# Crystals that contain nitrogen: density, effective electron mass and volume per atom

Below are the density, effective electron mass and volume per atom of 16 crystals that contain nitrogen. All values come from PBE calculations run in VASP. Densities from PBE are usually slightly too low, since the volumes it gives are slightly larger than measured.

```
crystal     structure  density (g/cm³)  electron mass (mₑ)  volume per atom (Å³)
AlBN2            P3m1             3.27                0.50                   8.4
ScAlInN3         C2/c             5.70                0.23                  11.1
BaSi6N8          Imm2             3.79                1.02                  12.2
ScInN2           C2/c             6.33                0.19                  12.3
ScInN2            P-1             6.33                0.16                  12.3
Mg2SiSnN4        P2_1             4.20                0.27                  12.4
Hf5SiN8          R-3m             9.77                0.33                  12.5
Sc2AlN3            R3             3.48                0.78                  12.6
YScInN3          Pmmm             6.11                0.34                  13.2
ScGa3In2N6         Pm             5.75                0.13                  13.7
Hf2Si3PbN8         Pm             6.59                0.39                  13.7
Sc5InN6            Cm             4.24                0.55                  13.8
Hf2GeSn3N8         Pm             6.48                0.22                  16.4
RbTiCuN2        P-4m2             4.37                0.42                  17.1
RbScZnN2        P-4m2             3.82                0.28                  19.5
YAl3P3N            Cm             2.90                0.49                  19.8
```

Among these crystals, YAl3P3N has the largest volume per atom (19.8 Å³) and AlBN2 the smallest (8.4 Å³). Here, effective electron mass seems unrelated to volume per atom. Although Mg2SiSnN4 and Sc2AlN3 have nearly the same volume per atom (12.4 Å³ and 12.6 Å³), their effective electron masses differ clearly, at 0.27 mₑ and 0.78 mₑ.